**Crystals of space group P4/mmm: net spin moment per atom and degree of spin polarisation near the Fermi level**

The following table gives calculated values for the net spin moment per atom and degree of spin polarisation near the Fermi level of 7 crystals of space group P4/mmm. All values come from LDA calculations performed in GPAW 26.7.0. The underlying structures are those obtained from an earlier relaxation with PBE.

| crystal | net moment per atom (μB) | degree of spin polarisation (%) |
|---|---|---|
| CoNiB2 | 0.121 | 8.65 |
| Co5Si3Ge2 | 0.201 | 19.35 |
| MnAl2Cu | 0.518 | 14.72 |
| HfCrN2 | 0.698 | 15.83 |
| ZrCrN2 | 0.707 | 21.67 |
| FePt | 1.615 | 38.94 |
| MnFe3 | 1.809 | 47.81 |

A higher degree of spin polarisation near the Fermi level is usually accompanied by a larger net spin moment per atom in this table. Not every crystal fits. Co5Si3Ge2 has a higher degree of spin polarisation near the Fermi level than MnAl2Cu (19.35 % against 14.72 %), but a smaller net spin moment per atom (0.201 μB against 0.518 μB). The net spin moment per atom ranges from 0.121 μB for CoNiB2 to 1.809 μB for MnFe3.